## Worked example: density and volume per atom of crystals of space group Cmce

For 8 crystals of space group Cmce, the density and volume per atom are given in the following table. The values were obtained from calculations with PBEsol in VASP. No calculation is needed for the mean atomic mass, since it follows from the formula of each crystal.

```
crystal  density (g/cm³)  mean atomic mass (u)  volume per atom (Å³)
Rb                  1.60                    85                 88.61
Cl                  2.18                    35                 27.00
Os                 21.11                   190                 14.96
Na                  1.06                    23                 35.89
CS2                 1.59                    25                 26.57
H                   0.12                     1                 13.95
Mn                  8.37                    55                 10.90
Rh                 11.50                   103                 14.86
```

- If the volume per atom and the density of the crystals are compared, no clear pattern is found.
- Density equals mean atomic mass divided by volume per atom. With the mass in u and the volume in Å³, a factor of 1.6605 converts the quotient to g/cm³.
- The smallest volume per atom in this set, 10.90 Å³, belongs to Mn, and the largest volume per atom, 88.61 Å³, belongs to Rb.
- If Os is compared with Rh, almost equal values of volume per atom are found, 14.96 Å³ and 14.86 Å³. The density is clearly different, though: 21.11 g/cm³ and 11.50 g/cm³.